**Table of mean nearest-neighbour distance, longitudinal speed of sound, band gap and transverse speed of sound for crystals of space group I4mm**

We ran HSE06 calculations in the unnamed code on 6 crystals of space group I4mm, and the table shows the resulting mean nearest-neighbour distance, longitudinal speed of sound, band gap and transverse speed of sound.

| crystal | mean nearest-neighbour distance (Å) | longitudinal speed of sound (km/s) | band gap (eV) | transverse speed of sound (km/s) |
|---|---|---|---|---|
| WSiGe | 2.6131 | 6.5 | 0.00 | 4.143 |
| BaAuSi2Ge | 2.7168 | 4.4 | 0.00 | 2.669 |
| SrPdGe3 | 2.6729 | 4.2 | 0.00 | 2.043 |
| BaCa3Sb2O | 2.7753 | 4.1 | 1.39 | 2.461 |
| BaSr3Sb2O | 2.9142 | 3.9 | 1.37 | 2.321 |
| BaSr2CaSb2O | 2.8213 | 3.8 | 1.51 | 2.271 |

Crystals with a higher transverse speed of sound mostly have a higher longitudinal speed of sound as well, although the trend is not strict. The tendency does not hold for BaSr3Sb2O and SrPdGe3. Although the transverse speed of sound of BaSr3Sb2O is higher (2.321 km/s against 2.043 km/s), its longitudinal speed of sound is lower than that of SrPdGe3 (3.9 km/s against 4.2 km/s).